Minimum direct gaps of crystals that contain cadmium

Let's look at 10 crystals that contain cadmium. We use VASP with LDA to calculate their minimum direct gaps, and the table sums them up. The structures we start from come out of an earlier relaxation with PBE, not with the method used here. The mean atomic mass in the table doesn't come from the calculations. We get it straight from the formula. Whether all of these crystals can be made is something these calculations do not show. A few exist only on paper.

```
crystal    structure  minimum direct gap (eV)  mean atomic mass (u)
ZnCd4Te5        Imm2                     0.41                   115
Cd3SeS2         P3m1                     0.41                    80
NaCdAsO4        Pnma                     1.97                    39
ZnCd4S5         Imm2                     0.89                    68
CdS        NiAs type                     0.31                    72
ScInCdO4         R3m                     1.15                    48
CdS         wurtzite                     0.85                    72
In2CdSe4         I-4                     0.75                    94
Ta2Cd2O7       Fd-3m                     2.18                    64
ZnCd2SeS2       P3m1                     0.78                    72
```

Ta2Cd2O7 has the largest minimum direct gap in the table, 2.18 eV, and CdS (NiAs type) has the smallest, 0.31 eV. The table shows a clear tendency. Crystals whose minimum direct gap is larger mostly have a mean atomic mass that is lower. One exception shows up with In2CdSe4 and CdS (NiAs type): In2CdSe4 has the larger minimum direct gap (0.75 eV against 0.31 eV), and still its mean atomic mass is higher, 94 u against 72 u. The 3 crystals that contain oxygen have a mean minimum direct gap of 1.77 eV, and the others have one of 0.63 eV.